# Computed change in volume per atom and distance to the site's neighbours across point defects in crystals that contain silicon

Calculations with UPET at the PET-OMAD-S level have now been completed for 12 point defects in crystals that contain silicon, and the table gives their change in volume per atom and distance to the site's neighbours.

```json
[
  {"crystal": "TaSi3Ge2C2", "crystal structure": "Pm", "defect": "25% B", "change in volume (%)": 2.3, "mean distance to neighbours (Å)": 1.9672},
  {"crystal": "Si4Ge3Sn2C3", "crystal structure": "P3m1", "defect": "Ga-doped, cell of 36 atoms", "change in volume (%)": -1.7, "mean distance to neighbours (Å)": 2.1044},
  {"crystal": "Si7Ge4Sn", "crystal structure": "Cm", "defect": "3.57% P", "change in volume (%)": -0.2, "mean distance to neighbours (Å)": 2.3725},
  {"crystal": "Si3Ge5", "crystal structure": "P-43m", "defect": "16.7% Ga", "change in volume (%)": 0.9, "mean distance to neighbours (Å)": 2.4013},
  {"crystal": "VCoSi", "crystal structure": "I-4m2", "defect": "Hf-doped, −1% biaxial strain in the (001) plane, cell of 24 atoms", "change in volume (%)": 1.6, "mean distance to neighbours (Å)": 2.4090},
  {"crystal": "Nb2Si3C5", "crystal structure": "P3m1", "defect": "16.7% Sb", "change in volume (%)": 11.3, "mean distance to neighbours (Å)": 2.4116},
  {"crystal": "NiSi", "crystal structure": "P2_13", "defect": "6.25% In", "change in volume (%)": 2.5, "mean distance to neighbours (Å)": 2.5733},
  {"crystal": "WSi2", "crystal structure": "I4/mmm", "defect": "Mo-doped, −2.4% biaxial strain in the (001) plane, cell of 27 atoms", "change in volume (%)": 0.0, "mean distance to neighbours (Å)": 2.5914},
  {"crystal": "TiNbSi4", "crystal structure": "Amm2", "defect": "5% Ge", "change in volume (%)": 0.6, "mean distance to neighbours (Å)": 2.6172},
  {"crystal": "Ni4Si3Ge", "crystal structure": "R3", "defect": "12.5% Pd", "change in volume (%)": 3.2, "mean distance to neighbours (Å)": 2.6528},
  {"crystal": "TiSi2", "crystal structure": "Fddd", "defect": "12.5% Nb", "change in volume (%)": 0.6, "mean distance to neighbours (Å)": 2.6859},
  {"crystal": "TiSiGe", "crystal structure": "F222", "defect": "25% Nb", "change in volume (%)": 0.9, "mean distance to neighbours (Å)": 2.7336}
]
```

At 11.3 %, the change in volume per atom of Nb2Si3C5 with 16.7% Sb is the largest in the set, while Ga-doped Si4Ge3Sn2C3 comes lowest with −1.7 %. In this table, distance to the site's neighbours and change in volume per atom show no clear relation to each other. Averaged over the 3 crystals that contain carbon, the change in volume per atom is 4.0 %, compared with 1.1 % for all others.